For 7 films with (001) faces that contain aluminium, the work function, surface energy and mean nearest-neighbour distance were calculated in CP2K 2026.2 with LDA, and the table collects the results.

| crystal | crystal structure | film | work function (eV) | surface energy (J/m²) | mean nearest-neighbour distance (Å) |
|---|---|---|---|---|---|
| Al(001) | fcc | 6.0 Å | 4.45 | 1.15 | 2.806 |
| TiAl4(001) | C2/m | 10.2 Å | 3.81 | 1.43 | 2.666 |
| TiAl2(001) | I4_1/amd | 6.0 Å | 4.42 | 1.86 | 2.685 |
| Al4Ni3(001) | C2/m | 4.5 Å | 4.50 | 1.81 | 2.356 |
| AlMoB(001) | Cmcm | 6.2 Å | 4.72 | 3.24 | 2.132 |
| GaAlP2(001) | Pmmn | 14.4 Å | 5.10 | 0.77 | 2.462 |
| Al2GaAs3(001) | Immm | 16.8 Å | 4.67 | 0.95 | 2.552 |

Where the mean nearest-neighbour distance was larger, the work function was usually smaller. This did not hold for Al(001) and TiAl4(001). Al(001) had a larger mean nearest-neighbour distance (2.806 Å, against 2.666 Å for TiAl4(001)), and yet its work function was larger: 4.45 eV against 3.81 eV.